The table lists mean nearest-neighbour distance, band gap and density for 11 crystals of space group R-3m, calculated with LAK in VASP.

```
crystal  mean nearest-neighbour distance (Å)  band gap (eV)  density (g/cm³)
Ti4WC5                                2.1747            0.0            6.967
HfTaSi2                               2.6144            0.0            9.447
Ta6NbC7                               2.2431            0.0           13.182
PtRh                                  2.7785            0.0           16.214
HfTiC2                                2.2432            0.0            9.007
ZrNbO4                                2.2049            0.0            6.181
TiTaSi2                               2.5615            0.0            6.973
SiSn                                  2.5906            0.0            4.310
MgCdS2                                2.6650            2.2            4.267
NaYSe2                                2.9341            2.5            4.287
NaYS2                                 2.8035            3.0            3.194
```

Band gap and density tend to move in opposite directions here. Crystals with a larger band gap mostly show a lower density. NaYSe2 and MgCdS2 do not follow this tendency. NaYSe2 has the larger band gap (2.5 eV against 2.2 eV), but its density is higher (4.287 g/cm³ against 4.267 g/cm³). The highest density in the table belongs to PtRh (16.214 g/cm³), the lowest to NaYS2 (3.194 g/cm³).